This table collects 6 point defects in crystals that contain silicon together with their change in volume per atom, distance to the site's neighbours and density of states near the Fermi level. The values come from calculations with r2SCAN, run in the unnamed plane-wave code.

```
crystal   crystal structure                      defect  change in volume (%)  mean distance to neighbours (Å)  DOS within 0.4 eV of the Fermi level (states/eV per atom)
W2MoSi6                C2/m  Ni-doped, cell of 45 atoms                 -0.09                            2.579                                                       0.26
ThCoSi3                I4mm  Ga-doped, cell of 25 atoms                  0.75                            2.368                                                       0.35
MoSiGe               Pmn2_1                      25% Al                 -0.10                            2.731                                                       0.23
WSiGe                    Cm                      20% Sb                  3.76                            2.740                                                       0.19
Pt2Si                I4/mmm                    3.12% Zn                  0.13                            2.701                                                       0.28
HfTi7Si8                 Pm   V-doped, cell of 32 atoms                 -0.78                            2.591                                                       0.38
```

The density of states near the Fermi level and the distance to the site's neighbours tend to move in opposite directions: where the density of states near the Fermi level is higher, the distance to the site's neighbours is mostly smaller. Pt2Si with 3.12% Zn and Ni-doped W2MoSi6 go against this. With 0.28 states/eV per atom, Pt2Si with 3.12% Zn has the higher density of states near the Fermi level (for Ni-doped W2MoSi6 it is 0.26 states/eV per atom), but the distance to the site's neighbours of Pt2Si with 3.12% Zn, 2.701 Å, is larger than that of Ni-doped W2MoSi6, 2.579 Å.